Calculated density and volume per atom of crystals of four elements

The values in this table come from MACE-MPA-0 calculations in MACE 0.3.16 and cover the density and volume per atom of 6 crystals of four elements. Unlike the other columns, the mean atomic mass requires no calculation beyond the formula.

```
crystal	density (g/cm³)	mean atomic mass (u)	volume per atom (Å³)
MgZn5TeS5 (P3m1)	4.0	53.3	22.1
Ti2Pt2SiGe (P-4m2)	9.3	97.8	17.5
CsCdIBr2 (P4/mmm)	4.5	106.4	38.9
Al2CoNi4Si3 (Amm2)	6.3	43.2	11.3
BaTiS2O (P4/mmm)	4.5	53.1	19.6
CsLiNb2O6 (R32)	5.1	42.2	13.7
```

CsCdIBr2 has the largest volume per atom in the table, at 38.9 Å³, and Al2CoNi4Si3 the smallest, at 11.3 Å³. Ranking the crystals by mean atomic mass and by volume per atom gives broadly similar orders, with a higher mean atomic mass usually meaning a larger volume per atom. Counter to this tendency, the volume per atom of Ti2Pt2SiGe (17.5 Å³) is smaller than that of MgZn5TeS5 (22.1 Å³), even though the mean atomic mass of Ti2Pt2SiGe is higher (97.8 u vs 53.3 u).